## Calculated mean nearest-neighbour distance and density of crystals of space group Pmm2 that contain oxygen

Listed: 19 crystals of space group Pmm2 that contain oxygen, with their mean nearest-neighbour distance and density from MACE-MPA-0 calculations in MACE. The column of mean atomic mass is derived from the formula alone.

\begin{tabular}{lrrr}
\hline
crystal & mean atomic mass (u) & mean nearest-neighbour distance (Å) & density (g/cm³) \\
\hline
Ca2ZrTiO6 & 31.5 & 2.010 & 3.658 \\
ScTaSn2O6 & 55.9 & 2.017 & 6.344 \\
SrCaZrTiO6 & 36.3 & 2.042 & 4.341 \\
Zr4SeO7 & 46.3 & 2.111 & 5.441 \\
SiSn3O8 & 42.7 & 1.934 & 6.203 \\
CsInSO & 73.9 & 2.430 & 4.355 \\
Ba3ZrTi2O9 & 49.5 & 2.135 & 5.800 \\
LiInPb2O6 & 63.2 & 2.088 & 6.752 \\
Sr2CdGeO5 & 48.9 & 2.085 & 5.092 \\
TaRuPb2O6 & 79.2 & 2.089 & 9.706 \\
MgCdSnO3 & 50.6 & 2.043 & 4.742 \\
Ba2NbBiO6 & 67.3 & 2.157 & 6.126 \\
Ca2CdGeO5 & 38.4 & 1.996 & 3.109 \\
TaFePb2O6 & 74.7 & 2.052 & 9.121 \\
BaHf2SnO6 & 70.9 & 2.179 & 7.934 \\
Ba2ScTaO6 & 59.7 & 2.178 & 6.812 \\
Ba2CdGeO5 & 60.0 & 2.131 & 5.665 \\
Zr2HfSnO8 & 50.6 & 2.072 & 7.228 \\
CrW2MoO12 & 44.2 & 1.792 & 5.185 \\
\hline
\end{tabular}

CsInSO has the largest mean nearest-neighbour distance in the table, 2.430 Å, and CrW2MoO12 the smallest, 1.792 Å. The mean nearest-neighbour distance tends to be larger where the mean atomic mass is higher. Counterexample: TaFePb2O6 and Ba3ZrTi2O9. Mean atomic mass: 74.7 u and 49.5 u. Mean nearest-neighbour distance: 2.052 Å and 2.135 Å. So TaFePb2O6 has the higher mean atomic mass and yet the smaller mean nearest-neighbour distance. ScTaSn2O6 and Zr4SeO7 also depart from the tendency: the mean atomic mass of ScTaSn2O6, 55.9 u, is higher than that of Zr4SeO7, 46.3 u, but the mean nearest-neighbour distance of ScTaSn2O6, 2.017 Å, is smaller than that of Zr4SeO7, 2.111 Å.